## Bulk modulus and maximum zone-centre phonon frequency without LO shift calculated for crystals that contain selenium

For 8 crystals that contain selenium, the bulk modulus and maximum zone-centre phonon frequency without LO shift were obtained from MACE-MPA-0 calculations in MACE and are collected in the following table.

| crystal | structure | bulk modulus (GPa) | max. phonon at Γ, no LO shift (cm⁻¹) |
|---|---|---|---|
| Mn6Zn2SeC | P4/mmm | 96 | 785.8 |
| Gd2Se2S | P-6m2 | 61 | 344.5 |
| ZnAg2SiSe4 | I-4 | 49 | 359.9 |
| Mg5TeSeS3 | Imm2 | 48 | 367.1 |
| MgHgTeSe | P3m1 | 38 | 262.9 |
| ZnPb3Se2S2 | Cm | 18 | 273.4 |
| InPbSe2 | P4/mmm | 46 | 103.0 |
| La2Se2S | P-6m2 | 49 | 312.0 |

Of all entries, Mn6Zn2SeC shows the highest maximum zone-centre phonon frequency without LO shift (785.8 cm⁻¹) and InPbSe2 the lowest (103.0 cm⁻¹). A higher bulk modulus is generally accompanied by a higher maximum zone-centre phonon frequency without LO shift, although the trend is not strict.

Contrary to this tendency, Gd2Se2S has a higher bulk modulus than Mg5TeSeS3 (61 GPa against 48 GPa), while its maximum zone-centre phonon frequency without LO shift is lower (344.5 cm⁻¹ against 367.1 cm⁻¹). A further exception is found for InPbSe2 and ZnPb3Se2S2. Although the bulk modulus of InPbSe2 is higher (46 GPa against 18 GPa), its maximum zone-centre phonon frequency without LO shift is lower (103.0 cm⁻¹ against 273.4 cm⁻¹). For the 3 crystals that contain zinc, the maximum zone-centre phonon frequency without LO shift averages 473.0 cm⁻¹, against 277.9 cm⁻¹ for all other entries.